Computed volume per atom, lattice parameter b and minimum direct gap for crystals of space group Pm that contain selenium

This table gives calculated volume per atom, lattice parameter b and minimum direct gap for 9 crystals of space group Pm that contain selenium. The calculations used PBE+D3(BJ) and were run in GPAW. The mean atomic mass comes straight from the formula, not from the calculations.

```
crystal        volume per atom (Å³)   b (Å)  minimum direct gap (eV)  mean atomic mass (u)
BiSbTe2Se                    30.668  4.2354                      0.2                   133
ScSb3Te5Se                   29.863  4.1591                      0.5                   113
AlGaIn2Te2Se2                29.482  4.0303                      0.3                    92
Sn2Se3S                      24.697  3.7939                      0.7                    84
WMoTe2Se2                    22.095  3.3701                      1.1                   115
W3MoTe3Se4S                  21.069  3.3397                      0.8                   115
W3MoTe2Se6                   21.531  3.3075                      0.9                   115
W4SeS7                       17.706  3.1681                      1.4                    87
Mo4SeS7                      17.566  3.1635                      1.3                    57
```

By lattice parameter b, BiSbTe2Se comes out on top with 4.2354 Å and Mo4SeS7 at the bottom with 3.1635 Å. Crystals with a larger lattice parameter b tend to have a larger volume per atom as well. W3MoTe3Se4S and W3MoTe2Se6 go against this. W3MoTe3Se4S has the larger lattice parameter b (3.3397 Å against 3.3075 Å), yet its volume per atom is smaller (21.069 Å³ against 21.531 Å³). The 4 crystals that contain molybdenum have a mean lattice parameter b of 3.2952 Å, the rest one of 3.8774 Å.